**Crystals of three elements: calculated formation energy and mean nearest-neighbour distance**

I calculated the formation energy and mean nearest-neighbour distance of 16 crystals of three elements with PBEsol in VASP 6.6.1 and list the results in the table below.

| crystal | structure | formation energy (eV/atom) | mean nearest-neighbour distance (Å) |
|---|---|---|---|
| La2In8Co | P4/mmm | −0.3962 | 3.0172 |
| CuSn8Sb | C222 | 0.0228 | 2.7945 |
| BaZrSi2 | Amm2 | −0.4238 | 2.7194 |
| BaZrS3 | Pnma | −1.8774 | 2.6483 |
| HfTa3Si4 | Pmmm | −0.3569 | 2.5981 |
| TiAl2Pt3 | P-3m1 | −0.9535 | 2.5876 |
| TiNbSi2 | Pmm2 | −0.5240 | 2.5870 |
| ZnIn2Se4 | I-42m | −0.5585 | 2.5029 |
| Co2Ni2Pd | R-3m | 0.0893 | 2.4476 |
| Ta2NbP3 | P3m1 | −0.1230 | 2.4013 |
| Ta5WC6 | C2/m | −0.5275 | 2.2075 |
| SiSnS3 | R3c | −0.3853 | 2.2065 |
| ZrNb2N3 | P4/mmm | −1.4520 | 2.1962 |
| Ta2Mo3C5 | P-6m2 | −0.2383 | 2.1922 |
| Ga2AsN3 | R3 | 0.0260 | 1.9575 |
| TiV3O8 | Pmmm | −2.6172 | 1.9135 |

Sorting the crystals by formation energy reveals no clear pattern in the mean nearest-neighbour distance. At the upper end of the mean nearest-neighbour distance values lies La2In8Co with 3.0172 Å. At the lower end lies TiV3O8 with 1.9135 Å.